# Formation energy and transverse speed of sound, computed for crystals that contain oxygen

The table below lists formation energy and transverse speed of sound for 9 crystals that contain oxygen, all calculated with r2SCAN+rVV10 in the unnamed code.

```
crystal	structure	formation energy (eV/atom)	transverse speed of sound (km/s)
NbAlO4	Pbcn	-3.133	4.922
WMo2O9	Cmmm	-2.071	4.878
MgGeO3	R-3	-2.409	4.688
Ba2NbAlO6	Fm-3m	-3.310	4.100
ScAlIn2O6	P-6m2	-2.698	3.693
Ba2TiPbO6	P4mm	-2.735	3.344
Ca4Bi2O	I4/mmm	-1.755	2.538
Pb3BPO3	P6_3/mmc	-1.237	1.785
BaPbO2	R-3m	-1.615	1.513
```

In most cases, a crystal whose formation energy is higher has a lower transverse speed of sound. Against the trend, WMo2O9 combines a higher formation energy than Ba2TiPbO6 (-2.071 eV/atom versus -2.735 eV/atom) with a higher transverse speed of sound (4.878 km/s versus 3.344 km/s).